## Calculated band gap, formation energy, lattice parameter c and volume per atom of crystals of space group I4/m that contain oxygen

The table below lists the band gap, formation energy, lattice parameter c and volume per atom of 6 crystals of space group I4/m that contain oxygen, as calculated with LDA in SIESTA.

| crystal | band gap (eV) | formation energy (eV/atom) | c (Å) | volume per atom (Å³) |
|---|---|---|---|---|
| Sr2RuSnO6 | 0.00 | −2.408 | 8.113 | 12.4 |
| Sr2SnPbO6 | 0.82 | −2.412 | 8.476 | 13.8 |
| Ca2TaBiO6 | 2.46 | −2.878 | 8.383 | 13.6 |
| Sr2LiReO6 | 1.87 | −2.943 | 7.827 | 11.5 |
| Sr2ZrSnO6 | 4.01 | −3.311 | 8.225 | 13.2 |
| Sr2ZrHfO6 | 3.86 | −3.857 | 8.240 | 13.2 |

The table showed a tendency for the lattice parameter c to be larger in crystals where the volume per atom was larger. The largest lattice parameter c in the table was that of Sr2SnPbO6 (8.476 Å), and the smallest was that of Sr2LiReO6 (7.827 Å).

Calculations at the LDA level usually yield smaller band gaps than experiment. As is usual for LDA, the volumes were expected to be slightly too small and the densities therefore slightly too high.